### A table of volume per atom and band gap for crystals that contain magnesium

For this table we took 7 crystals that contain magnesium and ran PBEsol calculations in SIESTA 5.4.2 to get their volume per atom and band gap.

```
crystal,structure,volume per atom (Å³),band gap (eV)
MgAl2O4,R3m,9.547,4.355
Mg5Zn5AgAu,Pm,17.441,0.000
Li2MgTl,Heusler,18.802,0.000
Mg2SeS,Pmmn,19.169,1.914
MgWS4,P2/c,20.112,0.000
Mg2GeSe3,P-3m1,21.558,1.009
MgS,R3m,23.076,3.344
```

We looked for a link between volume per atom and band gap and, for these crystals, did not find a clear one. For Li2MgTl and Mg2SeS the volume per atom was practically the same (18.802 Å³ and 19.169 Å³), while the band gap was not, with 0.000 eV for Li2MgTl and 1.914 eV for Mg2SeS. The band gaps we got from PBEsol were likely smaller than measured ones, as is usual for PBEsol.